For 6 point defects in crystals that contain sulfur I calculated the maximum atomic spin moment, change in volume per atom, distance to the site's neighbours and density of states near the Fermi level with r2SCAN+D3(BJ), using VASP 6.6.1. The results are in the table below.

```
crystal   crystal structure                      defect  max. spin moment of an atom (μB)  change in volume (%)  mean distance to neighbours (Å)  DOS within 0.4 eV of the Fermi level (states/eV per atom)
VWTe2S2               P-6m2  Sb-doped, cell of 24 atoms                              1.30                  3.68                            2.600                                                       0.42
VSnSe2S2              P-3m1  Sb-doped, cell of 24 atoms                              1.43                  0.38                            2.580                                                       0.40
VMoS4                 P-6m2  Sb-doped, cell of 24 atoms                              1.27                  3.90                            2.504                                                       0.13
ZrVSe2S2              P-3m1                    12.5% As                              1.39                 -0.84                            2.502                                                       0.35
VS2                P6_3/mmc  Sc-doped, cell of 24 atoms                              1.05                  2.67                            2.486                                                       0.31
VWSe2S2                P3m1                       25% P                              1.03                  0.11                            2.309                                                       0.27
```

On the whole, maximum atomic spin moment rises with distance to the site's neighbours in this table, with some exceptions. One case against the trend: for Sb-doped VWTe2S2 the distance to the site's neighbours is 2.600 Å and the maximum atomic spin moment is 1.30 μB, for Sb-doped VSnSe2S2 the distance to the site's neighbours is 2.580 Å and the maximum atomic spin moment is 1.43 μB. The larger distance to the site's neighbours here comes with the smaller maximum atomic spin moment.